Calculated minimum direct gaps for crystals of space group R-3m

Below are calculated minimum direct gaps for 15 crystals of space group R-3m. Method: HSE06@PBE, program: GPAW. All structures come from an earlier relaxation with PBEsol. No calculation is behind the mean atomic mass. It is read off the formula.

| crystal | mean atomic mass (u) | minimum direct gap (eV) |
|---|---|---|
| ZrHfO4 | 56 | 5.626 |
| Sr2IN | 79 | 3.014 |
| CaPbSe2 | 101 | 1.920 |
| InAlN2 | 42 | 3.519 |
| Li9P2N | 12 | 2.225 |
| YTlS2 | 89 | 3.311 |
| CdSnS2 | 74 | 1.151 |
| KYS2 | 48 | 4.120 |
| Ba2SrZr2Nb2O12 | 49 | 4.060 |
| Si5PbN8 | 33 | 2.315 |
| MgO2 | 19 | 4.699 |
| YAlN2 | 36 | 3.399 |
| Na2Li2TeO | 34 | 1.333 |
| BaHgO2 | 92 | 4.067 |
| Ba2PI | 108 | 1.892 |

I don't see any clear relation between minimum direct gap and mean atomic mass in this table. 5 of the crystals contain oxygen. Their minimum direct gap averages 3.957 eV, while the others come to 2.687 eV. The minimum direct gap hardly differs between Ba2SrZr2Nb2O12 (4.060 eV) and BaHgO2 (4.067 eV), yet the mean atomic mass does: 49 u against 92 u. Of all the crystals here, CdSnS2 has the smallest minimum direct gap, 1.151 eV, and ZrHfO4 the largest, 5.626 eV.